We report here the Young's modulus and entropy at 298 K of 13 crystals of space group P4/mmm, each calculated with PET-OMAD-S in UPET.

```
crystal   Young's modulus (GPa)  entropy at 298 K (J/(K·mol of atoms))
ScZrN2                   404.25                                   15.9
ZrHf3N4                  381.45                                   21.6
Na2HF                     62.00                                   22.5
Al2Mo                    139.13                                   25.8
AlCoCu2                  204.01                                   27.0
ScTiRu2                  189.93                                   28.9
Na4SeS                    37.80                                   35.2
BaCaS2                    75.52                                   37.8
Sr2CaBiN                  93.00                                   38.4
Ca2TeSe                   70.35                                   38.7
La2AsP                    45.28                                   42.1
CaPbSe2                   66.17                                   43.8
CsRbF2                    32.73                                   44.6
```

Of all entries, ScZrN2 has the highest Young's modulus (404.25 GPa) and CsRbF2 the lowest (32.73 GPa). With few exceptions, the entropy at 298 K is lower where the Young's modulus is higher. For Sr2CaBiN and Na2HF, the trend does not hold: the Young's modulus is 93.00 GPa for Sr2CaBiN and 62.00 GPa for Na2HF, whereas the entropy at 298 K is 38.4 J/(K·mol of atoms) and 22.5 J/(K·mol of atoms), respectively, so the entropy at 298 K of Sr2CaBiN is higher. In Ca2TeSe and Na4SeS we find one more exception: Ca2TeSe has the higher Young's modulus (70.35 GPa vs. 37.80 GPa), while its entropy at 298 K is higher (38.7 J/(K·mol of atoms) vs. 35.2 J/(K·mol of atoms)).